Tin-doped crystals: change in volume per atom, maximum gap near the Fermi level and distance to the site's neighbours

For 9 tin-doped crystals we compute the change in volume per atom, maximum gap near the Fermi level and distance to the site's neighbours with PBEsol, using VASP, and collect the results in the table below.

\begin{tabular}{lrrrrr}
\hline
crystal & crystal structure & defect & change in volume (\%) & max. gap near the Fermi level (eV) & mean distance to neighbours (Å) \\
\hline
Al3InAs3P & Cm & Sn-doped, cell of 32 atoms & 0.31 & 1.017 & 2.65 \\
InP & zinc blende & Sn-doped, cell of 32 atoms & 0.97 & 0.430 & 2.59 \\
AlAs & wurtzite & Sn-doped, cell of 36 atoms & 1.51 & 1.065 & 2.66 \\
Sc2SO2 & P6\_3/mmc & Sn-doped, cell of 30 atoms & 1.69 & 1.009 & 2.24 \\
GaN & Cmc2\_1 & Sn-doped, −1.2\% biaxial strain in the (11-20) plane, cell of 32 atoms & 1.70 & 1.638 & 2.08 \\
Al3Sb2As & P3m1 & Sn-doped, cell of 24 atoms & 1.73 & 0.410 & 2.76 \\
CsRbSiAs2 & Ima2 & Sn-doped, cell of 30 atoms & 2.38 & 0.590 & 2.61 \\
MoPO5 & P4/n & Sn-doped, cell of 28 atoms & 3.37 & 2.294 & 1.93 \\
Si3Ge3N8 & Pm & Sn-doped, cell of 28 atoms & 3.89 & 2.752 & 1.98 \\
\hline
\end{tabular}

The distance to the site's neighbours and the maximum gap near the Fermi level largely run against each other: where the distance to the site's neighbours is larger, the maximum gap near the Fermi level is usually smaller. Compare Sn-doped AlAs with Sn-doped InP. The distance to the site's neighbours of Sn-doped AlAs is larger (2.66 Å against 2.59 Å), while its maximum gap near the Fermi level is larger (1.065 eV against 0.430 eV).

The mean distance to the site's neighbours is 2.67 Å among the 4 crystals that contain arsenic and 2.16 Å among the others. For the distance to the site's neighbours, Sn-doped Al3Sb2As marks the upper end of the table at 2.76 Å, and Sn-doped MoPO5 marks the lower end at 1.93 Å.